## Minimum direct gap, ionisation energy and electron affinity of films that contain phosphorus

The values in the following table, the minimum direct gap, ionisation energy and electron affinity of 19 films that contain phosphorus, were obtained from LDA calculations in CP2K 2026.2. The calculations use crystal structures that had already been relaxed with another method, PBEsol.

```
crystal             crystal structure                     film  minimum direct gap (eV)  ionisation energy (eV)  electron affinity (eV)
Ga5As2P3(11-20)                   R3m                    5.9 Å                     0.45                     5.3                     5.1
In6PN5(10-10)                    P31m                   16.4 Å                     0.26                     5.4                     5.1
AlIn2Sb2P(010)                     Cm                    6.6 Å                     0.64                     5.1                     4.9
Al3AsP2(11-20)                   P3m1                    9.8 Å                     0.99                     5.7                     4.8
MgSiP2(110)                     I-42d                    4.1 Å                     1.45                     5.9                     4.7
GaP(110)                  zinc blende                    9.6 Å                     1.60                     5.4                     4.6
AlInAsP(11-20)                    R3m                   10.2 Å                     1.17                     5.4                     4.5
Al5As4P(100)                      I-4                   17.8 Å                     0.68                     4.9                     4.4
Al6As5P(010)                       Cm                   12.0 Å                     1.51                     5.4                     4.4
In3AsP2(11-20)                   P3m1                   10.5 Å                     0.86                     5.2                     4.3
GaInP2(11-20)                     R3m                    8.0 Å                     1.49                     5.5                     4.2
Ga2In3As2P3(11-20)                R3m                    8.2 Å                     1.17                     5.2                     4.1
Al2Ga2SbP2Cl3(100)                  –  10 Å, Sb at the surface                     1.37                     5.2                     4.0
In3SbP2(100)                    I-4m2                    4.3 Å                     0.96                     4.9                     4.0
Al2PN(11-20)                     P3m1                    6.9 Å                     1.48                     5.4                     3.9
GaInSbP(11-20)                   P3m1                    4.2 Å                     1.58                     5.5                     3.9
AlIn4Sb2P3(11-20)                 R3m                    4.3 Å                     1.71                     5.4                     3.8
AlGa3As3P(11-20)                  R3m                    4.0 Å                     1.86                     5.5                     3.8
Ga5As4P(11-20)                    R3m                    4.0 Å                     1.79                     5.3                     3.8
```

The minimum direct gap and the electron affinity largely run against each other: a larger minimum direct gap usually comes with a smaller electron affinity. One exception is GaP(110), which has a larger minimum direct gap than In3SbP2(100) (1.60 eV against 0.96 eV) but a larger electron affinity (4.6 eV against 4.0 eV). The same departure appears when MgSiP2(110) is set against In3AsP2(11-20), since MgSiP2(110) has the larger minimum direct gap of the two (1.45 eV versus 0.86 eV) while its electron affinity is larger, at 4.7 eV as opposed to 4.3 eV.